The table below gives the mean nearest-neighbour distance and elastic constant C44 of 12 crystals that contain boron. All values were calculated with r2SCAN in GPAW.

| crystal | mean nearest-neighbour distance (Å) | C44 (GPa) |
|---|---|---|
| MoB2 (P6_3/mmc) | 1.9465 | 253.20 |
| MoB3 (R-3m) | 1.8709 | 251.48 |
| YB2 (P6/mmm) | 2.1732 | 167.80 |
| MoB2 (P6/mmm) | 1.9647 | 155.22 |
| BP (wurtzite) | 1.9596 | 143.87 |
| TaB (rock salt) | 2.2939 | 131.17 |
| B2SbAs (P-4m2) | 2.1461 | 127.90 |
| CeB6 (Pm-3m) | 1.8351 | 83.08 |
| MnB2 (P6/mmm) | 1.9212 | 81.70 |
| Ga2BP3 (P3m1) | 2.1714 | 61.87 |
| Ga5BAs6 (P3m1) | 2.3584 | 45.89 |
| YB6 (Pm-3m) | 1.8227 | 45.37 |

For this set of crystals, the elastic constant C44 and the mean nearest-neighbour distance appear to vary independently of each other.